The table below lists the minimum direct gap, ionisation energy and electron affinity of 8 films with (010) faces, all of which were calculated with revTPSS in VASP 6.6.1. The crystal structures were taken from an earlier relaxation with PBE.

```
crystal        crystal structure    film  minimum direct gap (eV)  ionisation energy (eV)  electron affinity (eV)
YSc4N5(010)                 Immm   4.6 Å                     0.53                    3.15                    2.63
ZrO2(010)                 P2_1/c  10.5 Å                     2.20                    3.54                    1.34
ScGaN2(010)                 Pmmn   4.5 Å                     2.17                    4.02                    2.14
Ga3InAs4(010)                 Cm  10.4 Å                     1.07                    5.07                    4.00
AlGa2As3(010)               Imm2  12.2 Å                     1.34                    5.15                    4.17
Cd3TeSeS(010)               Imm2   8.9 Å                     1.30                    5.46                    4.16
Ta2O5(010)                  Pmmn  13.1 Å                     2.13                    5.61                    4.51
YTaO4(010)                  C2/c   5.5 Å                     4.28                    7.08                    2.80
```

Crystals with a larger electron affinity tend to have a higher ionisation energy as well, although the trend is not strict. Not all crystals follow the trend, as AlGa2As3(010) and YTaO4(010) show. The electron affinity is larger for AlGa2As3(010) (4.17 eV versus 2.80 eV), but the ionisation energy of AlGa2As3(010), 5.15 eV, is lower than that of YTaO4(010), 7.08 eV. Within the table, YTaO4(010) has the highest ionisation energy, at 7.08 eV, while YSc4N5(010) has the lowest, at 3.15 eV.